Crystals of space group Cmmm and their density, formation energy and volume per atom

The table below lists the density, formation energy and volume per atom of 19 crystals of space group Cmmm, calculated with PBE in VASP 6.6.1. No calculation is needed for the mean atomic mass, which is determined by the formula.

\begin{tabular}{lrrrr}
\hline
crystal & density (g/cm³) & mean atomic mass (u) & formation energy (eV/atom) & volume per atom (Å³) \\
\hline
Zr4ZnAg & 7.1 & 90 & -0.1298 & 21.1 \\
In4As3P & 6.4 & 89 & -0.0261 & 23.1 \\
YRu2ReSi2 & 9.0 & 89 & -0.5058 & 16.4 \\
Al2GaPd2Pt & 9.9 & 89 & -0.7592 & 14.8 \\
MoTe2Se9 & 3.8 & 88 & 0.3784 & 38.2 \\
BiSbN2Cl2 & 5.9 & 72 & 0.2590 & 20.2 \\
InSbSe2O2 & 5.9 & 71 & -0.6060 & 20.1 \\
Ga4As3N & 6.2 & 65 & 0.1900 & 17.4 \\
Fe5Ni & 8.0 & 56 & 0.0120 & 11.6 \\
Fe14CoNi & 8.1 & 56 & -0.0074 & 11.5 \\
V3Ga & 6.7 & 56 & -0.0846 & 13.9 \\
Ba3ZrTi2O9 & 6.0 & 50 & -3.1469 & 13.8 \\
TaCrO4 & 7.4 & 49 & -2.4620 & 11.1 \\
BaSr2Ti3O9 & 5.3 & 40 & -3.1326 & 12.5 \\
MgCdF4 & 4.3 & 35 & -2.8334 & 13.7 \\
CaMgAl8Co2 & 3.1 & 33 & -0.3125 & 17.8 \\
TiSO & 3.7 & 32 & -2.0066 & 14.5 \\
CrCoF4 & 4.3 & 31 & -2.0064 & 12.2 \\
Al2TeO6 & 5.1 & 31 & -2.0753 & 10.1 \\
\hline
\end{tabular}

For volume per atom, the extremes are MoTe2Se9 with 38.2 Å³ and Al2TeO6 with 10.1 Å³. Crystals with a higher mean atomic mass mostly have a larger volume per atom as well. Compared with TiSO, Fe14CoNi has the higher mean atomic mass (56 u against 32 u), but its volume per atom, 11.5 Å³, is smaller than the 14.5 Å³ of TiSO. For In4As3P and MoTe2Se9, the mean atomic mass is nearly identical (89 u, 88 u), while the volume per atom is 23.1 Å³ and 38.2 Å³ respectively.